### Crystals that contain cobalt: maximum atomic spin moment, density of states near the Fermi level and degree of spin polarisation near the Fermi level

The following table gives maximum atomic spin moment, density of states near the Fermi level and degree of spin polarisation near the Fermi level for 13 crystals that contain cobalt. The values were obtained from SCAN calculations performed with VASP 6.6.1. Prior to these calculations, all structures were relaxed using PBEsol.

| crystal | max. spin moment of an atom (μB) | DOS within 0.2 eV of the Fermi level (states/eV per atom) | degree of spin polarisation (%) |
|---|---|---|---|
| Al4CoNi2Ag (Pmmm) | 1.14 | 0.33 | 6.1 |
| Ti3Co3SiGe2 (P-62m) | 0.50 | 0.61 | 13.3 |
| Co2NiCu2Ru3 (C222) | 1.85 | 0.87 | 13.4 |
| Co2Pt2SnSb (R3m) | 2.10 | 0.44 | 17.7 |
| VCo2Pt2Ge (P-6m2) | 1.79 | 0.56 | 23.7 |
| InCo3Au3Sn (Pmm2) | 1.89 | 0.43 | 24.6 |
| Al2Co2CuPt (P-4m2) | 1.98 | 0.54 | 41.1 |
| CdCo (WC type) | 1.95 | 0.69 | 58.5 |
| FeCo6Pt (P4/mmm) | 2.81 | 0.73 | 60.2 |
| Fe2Co3Pt (Cmmm) | 2.94 | 0.64 | 63.8 |
| CoNi (CsCl type) | 1.96 | 0.90 | 66.7 |
| Co2Pd (I4/mcm) | 2.08 | 1.16 | 78.8 |
| KCoF3 (cubic perovskite) | 2.76 | 0.92 | 100.0 |

A larger maximum atomic spin moment is, for the most part, accompanied by a higher degree of spin polarisation near the Fermi level. The tendency does not hold for Co2Pt2SnSb compared with CdCo. Although the maximum atomic spin moment of Co2Pt2SnSb is larger, 2.10 μB as opposed to 1.95 μB, its degree of spin polarisation near the Fermi level of 17.7 % is lower than the 58.5 % of CdCo. Among the crystals listed, Fe2Co3Pt has the largest maximum atomic spin moment (2.94 μB) and Ti3Co3SiGe2 the smallest (0.50 μB). A close agreement in maximum atomic spin moment between Co2Pt2SnSb (2.10 μB) and Co2Pd (2.08 μB) is not reflected in their degree of spin polarisation near the Fermi level, which is 17.7 % for Co2Pt2SnSb and 78.8 % for Co2Pd.